### Calculated volume per atom and density of states near the Fermi level of crystals that contain copper

The volume per atom and density of states near the Fermi level below were calculated for 14 crystals that contain copper with rSCAN, using GPAW.

| crystal | structure | volume per atom (Å³) | DOS within 0.2 eV of the Fermi level (states/eV per atom) |
|---|---|---|---|
| ScCuSn | half-Heusler | 19.81 | 0.140 |
| Cd2Cu2AsP | P-6m2 | 17.71 | 0.255 |
| Al2Cu | antifluorite | 15.70 | 0.266 |
| HfInCu2 | Heusler | 16.00 | 0.304 |
| YInCu2 | Heusler | 17.92 | 0.324 |
| ScInCu2 | Heusler | 16.10 | 0.345 |
| CuRh2Sn | Heusler | 14.69 | 0.371 |
| CuTe | rock salt | 20.34 | 0.484 |
| CuS | rock salt | 14.38 | 0.518 |
| Cu2Ir | CdI2 type | 12.70 | 0.682 |
| CuO | rock salt | 9.26 | 0.722 |
| Cu2Ru | CdI2 type | 12.41 | 0.790 |
| Cu2W | P6/mmm | 12.89 | 0.890 |
| CuO | zinc blende | 11.20 | 1.134 |

The density of states near the Fermi level is highest for CuO (zinc blende), at 1.134 states/eV per atom, and lowest for ScCuSn, at 0.140 states/eV per atom. By and large, the crystals with the higher density of states near the Fermi level are those with the smaller volume per atom. CuTe and Al2Cu break the pattern. The density of states near the Fermi level of CuTe is higher (0.484 states/eV per atom against 0.266 states/eV per atom), but its volume per atom is larger (20.34 Å³ against 15.70 Å³).